The table below lists the Fermi velocity, lattice parameter a and density of states near the Fermi level of 16 crystals of the CsCl type, all calculated with SCAN in VASP.

| crystal | mean Fermi velocity (×10⁵ m/s) | a (Å) | DOS within 0.2 eV of the Fermi level (states/eV per atom) |
|---|---|---|---|
| TaRu | 3.21 | 3.1417 | 1.440 |
| TiRh | 3.58 | 3.0831 | 1.375 |
| BeNi | 4.26 | 2.5760 | 0.430 |
| NbV | 4.27 | 3.1417 | 1.755 |
| ScAg | 5.79 | 3.3931 | 0.653 |
| ZrRh | 5.84 | 3.2668 | 0.847 |
| LaAg | 5.92 | 3.7931 | 0.726 |
| NiSn | 6.18 | 3.1505 | 0.495 |
| YAg | 6.28 | 3.6069 | 0.574 |
| WMo | 6.79 | 3.1462 | 0.458 |
| NiGe | 7.26 | 2.9186 | 0.430 |
| ZrRu | 7.70 | 3.2565 | 0.238 |
| CoGe | 7.80 | 2.8908 | 0.254 |
| AlAg | 8.69 | 3.1685 | 0.407 |
| InBi | 11.86 | 3.8592 | 0.555 |
| GaPb | 14.40 | 3.6833 | 0.444 |

For density of states near the Fermi level, the extremes are NbV (1.755 states/eV per atom), with the highest value, and ZrRu (0.238 states/eV per atom), with the lowest value. On the whole, Fermi velocity and density of states near the Fermi level pull in opposite directions here: where the Fermi velocity is higher, the density of states near the Fermi level is usually lower.

Counterexample: YAg, Fermi velocity 6.28 ×10⁵ m/s, density of states near the Fermi level 0.574 states/eV per atom, against BeNi, Fermi velocity 4.26 ×10⁵ m/s, density of states near the Fermi level 0.430 states/eV per atom. The Fermi velocity is higher for YAg, the density of states near the Fermi level higher. With one element replaced by its heavier group neighbour at each step, the density of states near the Fermi level follows no single trend: ScAg 0.653 states/eV per atom, YAg 0.574 states/eV per atom, LaAg 0.726 states/eV per atom.